# Computed volume per atom, isotopically pure lattice thermal conductivity at 300 K and density in crystals of space group R3m that contain arsenic

The table below lists the volume per atom, isotopically pure lattice thermal conductivity at 300 K and density of 12 crystals of space group R3m that contain arsenic. I calculated all values with PET-OMat-S in UPET.

```
crystal,volume per atom (Å³),"lattice thermal conductivity at 300 K, single isotopes (W/(m K))",density (g/cm³)
In4SbAs2P,30.5,7.5,5.185
Al2Ga3As5,23.7,28.8,4.467
GaAlAs2,23.7,34.4,4.323
Al4CdAs4Te,25.6,8.1,4.201
AlBAs2,18.7,54.1,4.158
AlBAsN,12.7,119.3,4.149
Al4CdAs4Se,24.6,13.4,4.046
Al4CdAs4S,24.0,17.0,3.826
Al4SbAs2P,24.4,27.0,3.496
Al7As6P,23.1,47.6,3.430
Al7Sb2As2P3,24.1,19.2,3.328
Al4As3P,22.8,47.8,3.304
```

A higher isotopically pure lattice thermal conductivity at 300 K tends to come with a smaller volume per atom here, although the pattern is not strict. Among the exceptions I count Al4SbAs2P and Al4CdAs4S. Here the crystal with the higher isotopically pure lattice thermal conductivity at 300 K, Al4SbAs2P (27.0 W/(m K) against 17.0 W/(m K)), has the larger volume per atom (24.4 Å³ against 24.0 Å³).